Results for crystals of three elements, band gaps

I calculated the band gaps of 14 crystals of three elements with mTASK in VASP 6.6.1. The results are in the table. The crystal structures had been relaxed with r2SCAN before these calculations. The mean atomic mass in the table is not a calculated result. It follows from the formula.

\begin{tabular}{lrr}
\hline
crystal & mean atomic mass (u) & band gap (eV) \\
\hline
GaIn3Sb4 (Pmm2) & 112.7 & 0.26 \\
HfRhP (half-Heusler) & 104.1 & 1.67 \\
In7As6P (R3m) & 91.7 & 0.71 \\
GaIn3As4 (Pmm2) & 89.2 & 0.68 \\
In3AsP2 (I-4m2) & 80.2 & 1.39 \\
CdSnP2 (Amm2) & 73.3 & 0.00 \\
Ga7As6P (R3m) & 69.2 & 1.70 \\
Zr2WN3 (P-3m1) & 68.1 & 0.00 \\
Mg2TeSe (I-42d) & 63.8 & 4.99 \\
SnSO (Imma) & 55.6 & 2.29 \\
Ga5In3C6 (Pm) & 54.7 & 0.00 \\
Zr2RuN3 (P-3m1) & 54.3 & 0.00 \\
Zr2NbN3 (P-3m1) & 52.9 & 0.00 \\
TiSnS4 (Imma) & 49.1 & 0.86 \\
\hline
\end{tabular}

HfRhP and Ga7As6P have nearly the same band gap (1.67 eV and 1.70 eV) but clearly different mean atomic masses (104.1 u and 69.2 u). In this table the band gap and the mean atomic mass show no clear relation. Averaged over the 3 crystals that contain zirconium, the band gap is 0.00 eV, against 1.32 eV for the rest.